Films that contain nitrogen: surface energy, electron affinity, minimum direct gap and mean nearest-neighbour distance

The surface energy, electron affinity, minimum direct gap and mean nearest-neighbour distance given here for 9 films that contain nitrogen come from PBE calculations in Quantum ESPRESSO 7.5.

| crystal | crystal structure | film | surface energy (J/m²) | electron affinity (eV) | minimum direct gap (eV) | mean nearest-neighbour distance (Å) |
|---|---|---|---|---|---|---|
| B2PN(11-20) | P3m1 | 7.2 Å | -0.058 | 3.9 | 1.26 | 1.628 |
| HgGeAsN(11-20) | P3m1 | 7.7 Å | 0.274 | 4.2 | 1.04 | 2.063 |
| AlGa2As2N(100) | I-4m2 | 3.8 Å | 0.418 | 4.4 | 0.43 | 2.165 |
| YN(001) | rock salt | 4.9 Å | 0.945 | 2.3 | 0.65 | 2.266 |
| Sc4InN5(001) | I4/m | 4.5 Å | 1.012 | 2.4 | 1.50 | 2.165 |
| YInN2(11-20) | R-3m | 6.9 Å | 1.682 | 3.6 | 0.17 | 2.220 |
| ScAl3N4(010) | Cm | 4.8 Å | 1.814 | 2.9 | 1.97 | 1.863 |
| YSc2AlN4(010) | C2/m | 8.0 Å | 2.080 | 2.4 | 0.97 | 2.065 |
| BN(11-20) | wurtzite | 5.1 Å | 2.105 | 2.6 | 3.94 | 1.465 |

The minimum direct gap ranges from 0.17 eV for YInN2(11-20) to 3.94 eV for BN(11-20). As a rule, the mean nearest-neighbour distance is smaller where the minimum direct gap is larger. Against this, Sc4InN5(001) has a larger minimum direct gap than HgGeAsN(11-20) (1.50 eV against 1.04 eV) but a larger mean nearest-neighbour distance (2.165 Å against 2.063 Å). Crystals that contain yttrium (3 in the table) average 0.60 eV in minimum direct gap, the remaining ones 1.69 eV.